The volume per atom and density of 11 crystals of space group Pm-3m appear in the table that follows. They come from calculations with RPBE, carried out in VASP 6.6.1. We should add that the mean atomic mass comes from the formula of each crystal rather than from the calculations.

```
crystal  volume per atom (Å³)  density (g/cm³)  mean atomic mass (u)
K                       86.30              0.8                 39.10
Na                      44.17              0.9                 22.99
La                      38.89              5.9                138.91
Lu                      34.93              8.3                174.97
Sb                      30.77              6.6                121.76
Sc                      27.62              2.7                 44.96
Hf                      25.54             11.6                178.49
Au                      21.49             15.2                196.97
Zn                      19.20              5.7                 65.38
W                       18.65             16.4                183.84
B                        6.79              2.6                 10.81
```

No crystal in the table exceeds the density of W, which is 16.4 g/cm³, and none falls below that of K, which is 0.8 g/cm³. As a general tendency, where the density is higher, the mean atomic mass is higher too.

This does not hold for every pair. Although the density of B (2.6 g/cm³) is higher than that of K (0.8 g/cm³), the mean atomic mass of B is lower: 10.81 u against 39.10 u. Although the atoms of K are heavier, it is the less dense of the two because they take up more room: 86.30 Å³ per atom against 6.79 Å³ for B. Since density is the mean atomic mass divided by the volume per atom, this accounts for the difference entirely.